Computed mean nearest-neighbour distance and density for a set of crystals of space group I4/mmm

This table collects the mean nearest-neighbour distance and density of 6 crystals of space group I4/mmm. The values come from revPBE calculations carried out in SIESTA 5.4.2. The mean atomic mass is not a computed result. It follows from the chemical formula.

| crystal | mean nearest-neighbour distance (Å) | mean atomic mass (u) | density (g/cm³) |
|---|---|---|---|
| Sc4AlN5 | 2.16 | 27.7 | 4.1 |
| LaAl4 | 2.77 | 49.4 | 3.8 |
| LaCo2Ge2 | 2.56 | 80.4 | 7.5 |
| ZnIr2B2 | 2.25 | 94.3 | 13.6 |
| In3Sn | 3.44 | 115.8 | 6.6 |
| Sn | 3.39 | 118.7 | 6.8 |

Of all entries, In3Sn has the largest mean nearest-neighbour distance, at 3.44 Å. Sc4AlN5 has the smallest, at 2.16 Å. A larger mean nearest-neighbour distance generally goes with a higher mean atomic mass. The trend does not hold for LaAl4 against ZnIr2B2. Although LaAl4 has a larger mean nearest-neighbour distance, 2.77 Å compared with 2.25 Å, its mean atomic mass of 49.4 u is lower than the 94.3 u of ZnIr2B2.